**Crystals that contain magnesium: band gaps**

The table lists the band gaps of 11 crystals that contain magnesium, calculated with PBEsol+U in SIESTA. All calculations use structures relaxed earlier with PBEsol. The column for mean atomic mass is derived from the formula alone.

```
crystal           structure  mean atomic mass (u)  band gap (eV)
MgTiSe3                 R-3                 61.82           0.69
Mg2HfTiO6            P4/mmm                 37.10           0.72
Mg2TaAlO6             Fm-3m                 35.25           1.67
MgTiS3                  R-3                 33.67           1.15
MgCr2O4            I4_1/amd                 27.47           2.60
MgCoF4                 Cmmm                 26.54           2.37
MgMnO3                  R-3                 25.45           2.62
MgTi2O5                Cmcm                 25.00           3.33
KMgF3      cubic perovskite                 24.08           7.11
Mg2SeSO8               Amm2                 23.97           3.39
MgO               rock salt                 20.15           4.62
```

Crystals with a larger band gap mostly have a lower mean atomic mass. One exception: Mg2TaAlO6 has a larger band gap than MgTiS3 (1.67 eV against 1.15 eV), while its mean atomic mass is higher (35.25 u against 33.67 u). The 4 crystals that contain titanium have a mean band gap of 1.47 eV, the others one of 3.48 eV. The band gap ranges from 0.69 eV for MgTiSe3 to 7.11 eV for KMgF3.